# Calculated elastic constant C12, Young's modulus and mean nearest-neighbour distance: crystals of space group P4/mmm

The table lists elastic constant C12, Young's modulus and mean nearest-neighbour distance for 14 crystals of space group P4/mmm, calculated with PET-OMat-S in UPET.

```
crystal    C12 (GPa)  Young's modulus (GPa)  mean nearest-neighbour distance (Å)
CsNaAu2         10.6                     23                                3.205
La2CuAg         38.9                     50                                3.207
CuGeTe2         61.4                     57                                2.868
ScAgSe2         59.5                     58                                2.774
In4NiAg         36.5                     66                                2.745
BaTi2Sb2S       24.9                     71                                2.710
NaSmS2          44.5                     85                                2.769
InNi2Au         96.2                    147                                2.712
Sr2MnCoO6       90.8                    176                                2.089
NbGaCo2        139.5                    194                                2.541
Ti2VMoSi8      166.2                    222                                2.603
Sr2TiNbO6       90.7                    231                                2.151
MnNi5Pt6       128.8                    246                                2.631
TaRu6W         215.7                    350                                2.719
```

Of the crystals listed, TaRu6W has the highest Young's modulus and CsNaAu2 the lowest. The table shows a tendency toward a higher elastic constant C12 in crystals with a higher Young's modulus. Against the tendency: Young's modulus 71 GPa for BaTi2Sb2S and 57 GPa for CuGeTe2, elastic constant C12 24.9 GPa and 61.4 GPa. The elastic constant C12 of BaTi2Sb2S is thus lower despite its higher Young's modulus. Mean Young's modulus: 58 GPa for the 3 crystals that contain silver, 164 GPa for the rest.

Not all of these crystals are known to be makeable. Calculations of this kind cannot show this, and some exist only on paper.